The density of states near the Fermi level and work function of films with (110) faces

Set out below are the density of states near the Fermi level and work function of 11 films with (110) faces. Every value was calculated with GPAW 26.7.0, using LDA. Structural relaxation had been carried out in advance with PBE.

\begin{tabular}{lrrrr}
\hline
crystal & crystal structure & film & DOS within 0.2 eV of the Fermi level (states/eV per atom) & work function (eV) \\
\hline
FeCu3(110) & P4/mmm & 3.6 Å & 0.547 & 4.51 \\
CdTe(110) & rock salt & 12.9 Å & 0.333 & 5.17 \\
YSc2Cu3(110) & – & 7 Å, Sc at the surface & 1.111 & 3.70 \\
Co(110) & fcc & 6.2 Å & 1.280 & 3.88 \\
NaBi(110) & – & 7 Å, Na at the surface & 0.925 & 4.01 \\
Sn(110) & I4\_1/amd & 10.5 Å & 0.558 & 4.44 \\
LiAg2Ge(110) & Heusler & 6.8 Å & 0.348 & 4.51 \\
FeCo(110) & – & 8 Å, Fe at the surface & 0.831 & 4.43 \\
Nb(110) & bcc & 7.0 Å & 1.378 & 4.79 \\
MgHgS2(110) & P4/mmm & 13.6 Å & 0.224 & 5.21 \\
HfGa2Co3(110) & – & 12 Å, Hf at the surface & 0.643 & 4.38 \\
\hline
\end{tabular}

In most cases, the crystal with the higher density of states near the Fermi level of a given pair is the one with the smaller work function. Compare Nb(110) with HfGa2Co3(110): the density of states near the Fermi level is higher for Nb(110) (1.378 states/eV per atom, against 0.643 states/eV per atom), whereas the work function is larger (4.79 eV, against 4.38 eV). The work function ranges from 3.70 eV for YSc2Cu3(110) to 5.21 eV for MgHgS2(110).